The following table covers 10 crystals that contain silicon. It shows their calculated maximum zone-centre phonon frequency without LO shift and mean nearest-neighbour distance, obtained with r2SCAN in the unnamed code.

```
crystal	structure	max. phonon at Γ, no LO shift (cm⁻¹)	mean nearest-neighbour distance (Å)
Ca2Si	Pnma	269.5	3.023
TiTaSi2	Cmmm	382.1	2.570
SiSnAs2	I-42d	389.3	2.503
ThFe2Si2	I4/mmm	422.2	2.443
RuSi	Pnma	427.8	2.436
VSiC2	P3m1	819.3	1.903
SnSiO4	P2_1/c	849.8	1.812
WSi3O8	Immm	942.8	1.797
HfSiO4	P-6m2	1196.6	1.694
SiC2N4	Pn-3m	2459.4	1.268
```

Of all the crystals here, SiC2N4 has the highest maximum zone-centre phonon frequency without LO shift, with 2459.4 cm⁻¹. The lowest maximum zone-centre phonon frequency without LO shift is found for Ca2Si, with 269.5 cm⁻¹. Here the order is strictly reversed. The crystal first by mean nearest-neighbour distance is last by maximum zone-centre phonon frequency without LO shift, and so on down the whole table.